# Formation energy, volume per atom and density in a set of crystals of space group I-43d

The table covers 9 crystals of space group I-43d. Its columns give the formation energy, volume per atom and density, computed with PBE in CP2K. The mean atomic mass is not a calculated result. It follows directly from the formula.

```
crystal	formation energy (eV/atom)	volume per atom (Å³)	mean atomic mass (u)	density (g/cm³)
Sn3N4	0.45	15.441	58.9	6.3
Si3P4	0.04	18.945	29.7	2.6
Si3As4	0.16	21.763	54.8	4.2
Si3Sb4	0.35	27.738	81.6	4.9
Sr4P3	-1.04	29.007	63.3	3.6
Sr4As3	-1.10	31.215	82.2	4.4
Sr4Sn3	-0.45	38.195	100.9	4.4
Sr4Bi3	-0.89	39.027	139.6	5.9
Sr4Pb3	-0.42	40.172	138.9	5.7
```

Compare the volume per atom with the mean atomic mass. In most cases the crystal whose volume per atom is larger also has the higher mean atomic mass. Si3P4 and Sn3N4 break the pattern. With 18.945 Å³ against 15.441 Å³, Si3P4 has the larger volume per atom. Its mean atomic mass of 29.7 u is lower than the 58.9 u of Sn3N4. The largest volume per atom belongs to Sr4Pb3, with 40.172 Å³. The smallest volume per atom belongs to Sn3N4, with 15.441 Å³.